Data set: ionisation energy, electron affinity and band gap of films that contain magnesium

What follows is a table of ionisation energy, electron affinity and band gap for 8 films that contain magnesium, computed with SIESTA at the vdW-DF-cx level. The crystal structures used here had already been relaxed with PBEsol before these calculations were run.

| crystal | crystal structure | film | ionisation energy (eV) | electron affinity (eV) | band gap (eV) |
|---|---|---|---|---|---|
| Mg2Be4P3N(010) | Cm | 3.5 Å | 5.3 | 2.88 | 2.467 |
| MgZn2CdS4(11-20) | R3m | 3.9 Å | 6.1 | 3.00 | 3.120 |
| Mg3P2(11-20) | P-3m1 | 12.4 Å | 4.2 | 3.11 | 1.052 |
| MgZnO2(010) | C2/m | 6.0 Å | 4.6 | 3.45 | 1.154 |
| MgZn3O4(010) | Cm | 4.9 Å | 5.8 | 3.72 | 2.087 |
| MgS2(11-20) | R-3m | 7.9 Å | 5.1 | 3.97 | 1.173 |
| MgZnSe2(10-10) | P6_3mc | 10.6 Å | 6.2 | 4.57 | 1.620 |
| MgTaNbO6(100) | P-42_1m | 7.1 Å | 7.8 | 5.06 | 2.713 |

Among the crystals listed, the largest band gap belongs to MgZn2CdS4(11-20) (3.120 eV) and the smallest band gap to Mg3P2(11-20) (1.052 eV). The band gaps and ionisation energies in the table broadly rise together, so that a crystal with a larger band gap usually also has a higher ionisation energy. An example that runs the other way is Mg2Be4P3N(010), whose band gap of 2.467 eV is larger than the 1.620 eV of MgZnSe2(10-10), while its ionisation energy, 5.3 eV, is lower than the 6.2 eV found for MgZnSe2(10-10).